For 8 films with (100) faces, the table gives ionisation energy, electron affinity and band gap. The values come from PBE calculations that I run in VASP. The structures come from an earlier relaxation with LDA, not with the method used here.

| crystal | crystal structure | film | ionisation energy (eV) | electron affinity (eV) | band gap (eV) |
|---|---|---|---|---|---|
| LiZrSiP(100) | P4/nmm | 3.5 Å | 3.74 | 3.36 | 0.383 |
| Ga3AsP2(100) | I-4m2 | 3.9 Å | 5.23 | 3.50 | 1.734 |
| Ge(100) | I4/mmm | 10.3 Å, H-capped | 4.47 | 3.76 | 0.716 |
| ZnO(100) | P4_2/mnm | 5.6 Å | 5.20 | 3.77 | 1.425 |
| Li2LuCl5(100) | I4/m | 8.1 Å | 7.49 | 3.83 | 3.656 |
| ZnHg4Te5(100) | Imm2 | 9.0 Å | 4.83 | 3.97 | 0.855 |
| HfTiO4(100) | P-42_1m | 9.3 Å | 7.52 | 4.46 | 3.058 |
| Ga2O3(100) | – | 12 Å, Ga at the surface | 6.95 | 4.49 | 2.453 |

The electron affinity ranges from 3.36 eV for LiZrSiP(100) up to 4.49 eV for Ga2O3(100). I see a tendency for the ionisation energy to be higher in crystals whose electron affinity is larger. ZnHg4Te5(100) and Ga3AsP2(100) go against this: ZnHg4Te5(100) has the larger electron affinity (3.97 eV against 3.50 eV), yet its ionisation energy is lower, 4.83 eV against 5.23 eV.